We look at 11 crystals of two elements. The table gives their density, volume per atom and minimum optical phonon frequency. The values were calculated in Quantum ESPRESSO with PBEsol.

\begin{tabular}{lrrr}
\hline
crystal & density (g/cm³) & volume per atom (Å³) & min. optical phonon at Γ (cm⁻¹) \\
\hline
MgN2 (I4/mmm) & 2.96 & 9.8 & 183 \\
FePt (P4/mmm) & 15.55 & 13.4 & 169 \\
V2W (cubic Laves) & 11.46 & 13.8 & 151 \\
NiP2 (C2/c) & 4.71 & 14.2 & 100 \\
HfNi (Cmcm) & 12.57 & 15.7 & 95 \\
TiAl3 (Cmmm) & 3.37 & 15.9 & 95 \\
ZrSe (WC type) & 7.28 & 19.4 & 238 \\
BeS2 (Cccm) & 1.97 & 20.6 & 119 \\
MgHg3 (Cu3Au type) & 12.07 & 21.5 & 40 \\
SiGe3 (P-6m2) & 4.65 & 22.0 & 49 \\
SrSi2 (P4\_132) & 3.50 & 22.8 & 62 \\
\hline
\end{tabular}

Sort the crystals by volume per atom. The minimum optical phonon frequency then mostly falls. So a larger volume per atom tends to mean a lower minimum optical phonon frequency. The trend fails for ZrSe and V2W. Their volume per atom values are 19.4 Å³ and 13.8 Å³. Their minimum optical phonon frequency values are 238 cm⁻¹ and 151 cm⁻¹. The minimum optical phonon frequency of ZrSe is higher, although its volume per atom is larger. The tendency fails for BeS2 and HfNi too. For BeS2, the volume per atom is 20.6 Å³. For HfNi, it is 15.7 Å³. So BeS2 has the larger volume per atom. But the minimum optical phonon frequency of BeS2 is 119 cm⁻¹, and that of HfNi is 95 cm⁻¹. The minimum optical phonon frequency of BeS2 is therefore higher.